# Crystals of two elements: computed formation energies

Using VASP at the PBEsol level, we obtain the formation energies of 16 crystals of two elements, listed in the table. Unlike the other columns, the mean atomic mass results from the formula alone.

```
crystal              formation energy (eV/atom)  mean atomic mass (u)
Al7Co (Pmmm)                              -0.10                 30.98
Co7Ni (Pmm2)                              -0.01                 58.90
Si9Sn5 (R3m)                               0.15                 60.45
Ni3Pd (Cu3Au type)                         0.03                 70.62
NbZn2 (cubic Laves)                       -0.18                 74.56
ZrAs (R3m)                                -1.18                 83.07
NiAg (WC type)                             0.28                 83.28
NiRu2 (P-62m)                              0.11                 86.94
NiTe (NiAs type)                          -0.24                 93.15
Cu3Pb (P-6m2)                              0.40                 99.46
In3Co (P6_3/mmc)                           0.28                100.85
Si3Sn13 (P3m1)                             0.12                101.72
InTe3 (R3m)                               -0.02                124.40
Sn4Pb (I-4m2)                              0.08                136.41
Nb7Pt6 (R-3m)                             -0.50                140.06
Hf2Ag (I4/mmm)                            -0.14                154.95
```

The largest value of the formation energy belongs to Cu3Pb (0.40 eV/atom) and the smallest to ZrAs (-1.18 eV/atom). The mean atomic mass does not follow the formation energy in any clear way across these crystals.